Minimum direct gap, maximum zone-centre phonon frequency without LO shift, density and minimum optical phonon frequency of crystals that contain hafnium

All values in the table are calculated. They cover the minimum direct gap, maximum zone-centre phonon frequency without LO shift, density and minimum optical phonon frequency of 9 crystals that contain hafnium and come from PBEsol runs in the unnamed plane-wave code.

```
crystal             minimum direct gap (eV)  max. phonon at Γ, no LO shift (cm⁻¹)  density (g/cm³)  min. optical phonon at Γ (cm⁻¹)
HfSiN2O (Cc)                          3.749                                   998             5.51                           108.79
Hf3PbO8 (Immm)                        1.365                                   754             9.35                            53.59
Hf3SiO8 (Immm)                        2.682                                   831             8.50                            47.66
HfTiO4 (F-43m)                        4.074                                   983             2.99                            45.26
SrHfO3 (P4/mbm)                       3.728                                   783             7.70                            38.07
SrHfTiPbO6 (Pmm2)                     2.889                                   794             7.79                            21.44
HfTiO4 (P2_1/m)                       3.630                                   982             4.37                            19.72
Hf3TiO8 (P-4m2)                       2.333                                   695             9.25                          -168.95
HfTiPb2O6 (P2_1/c)                    1.358                                   807             9.51                          -192.46
```

The minimum direct gap ranges from 1.358 eV for HfTiPb2O6 to 4.074 eV for HfTiO4 (F-43m). On the whole, the minimum direct gap is smaller where the density is higher. One exception is HfSiN2O, whose density of 5.51 g/cm³ is higher than the 4.37 g/cm³ of HfTiO4 (P2_1/m), whilst its minimum direct gap, 3.749 eV, is larger than 3.630 eV. The mean minimum direct gap is 1.871 eV for the 3 crystals that contain lead and 3.366 eV for the others.

Any imaginary phonon frequency is listed here as a negative number, and its presence means that this form of the structure is not stable.